The data set contains 9 crystals of space group R-3m. For each, the minimum optical phonon frequency, mean nearest-neighbour distance, band gap and maximum zone-centre phonon frequency without LO shift were calculated with PBEsol+D3(BJ), using SIESTA.

| crystal | min. optical phonon at Γ (cm⁻¹) | mean nearest-neighbour distance (Å) | band gap (eV) | max. phonon at Γ, no LO shift (cm⁻¹) |
|---|---|---|---|---|
| BaZnC2O6 | −83 | 1.54 | 3.032 | 1433.7 |
| BaCdC2O6 | −93 | 1.56 | 2.661 | 1429.3 |
| BaCaC2O6 | −80 | 1.56 | 4.298 | 1475.3 |
| LaAgF4 | 46 | 2.38 | 2.372 | 409.7 |
| RbLaF4 | 64 | 2.42 | 6.509 | 432.1 |
| Mg2SeS | 148 | 2.62 | 2.001 | 363.7 |
| MgI2 | 71 | 2.90 | 3.005 | 287.4 |
| Bi2Te2S | 47 | 2.99 | 0.000 | 199.0 |
| Sb2Te3 | 59 | 3.03 | 0.000 | 174.9 |

- Values of the mean nearest-neighbour distance lie between 1.54 Å, for BaZnC2O6, and 3.03 Å, for Sb2Te3.
- Crystals with a higher maximum zone-centre phonon frequency without LO shift tend to have a smaller mean nearest-neighbour distance, although the relation is not strict.
- One case that departs from this is BaCaC2O6, whose maximum zone-centre phonon frequency without LO shift of 1475.3 cm⁻¹ exceeds the 1433.7 cm⁻¹ of BaZnC2O6, while its mean nearest-neighbour distance of 1.56 Å is larger than the 1.54 Å of BaZnC2O6.

Negative entries in the phonon frequency table stand for imaginary frequencies. Where these occur, the structure is not stable in this form.